# A survey of density of states near the Fermi level and mean nearest-neighbour distance in sheets that contain tellurium

Here we compare 7 sheets that contain tellurium in terms of their density of states near the Fermi level and mean nearest-neighbour distance. The values were computed with PBE+D3(BJ), using GPAW.

<table>
<tr><th>crystal</th><th>form</th><th>DOS within 0.2 eV of the Fermi level (states/eV per atom)</th><th>mean nearest-neighbour distance (Å)</th></tr>
<tr><td>VTe2</td><td>3 layers</td><td>0.66</td><td>2.674</td></tr>
<tr><td>WTe2</td><td>2 layers</td><td>0.19</td><td>2.742</td></tr>
<tr><td>HfTe2</td><td>parallel, Te over Te</td><td>0.27</td><td>2.874</td></tr>
<tr><td>W2Te3Se</td><td>3 layers</td><td>0.20</td><td>2.677</td></tr>
<tr><td>ZrTe2</td><td>5 layers</td><td>0.33</td><td>2.883</td></tr>
<tr><td>HfTaTe2Se2</td><td>3 layers</td><td>0.49</td><td>2.681</td></tr>
<tr><td>In2Te3</td><td>parallel, Te over Te</td><td>0.42</td><td>2.923</td></tr>
</table>

The mean nearest-neighbour distance does not follow the density of states near the Fermi level in any recognisable way across this set. The mean nearest-neighbour distance spans a range from 2.674 Å for VTe2 to 2.923 Å for In2Te3.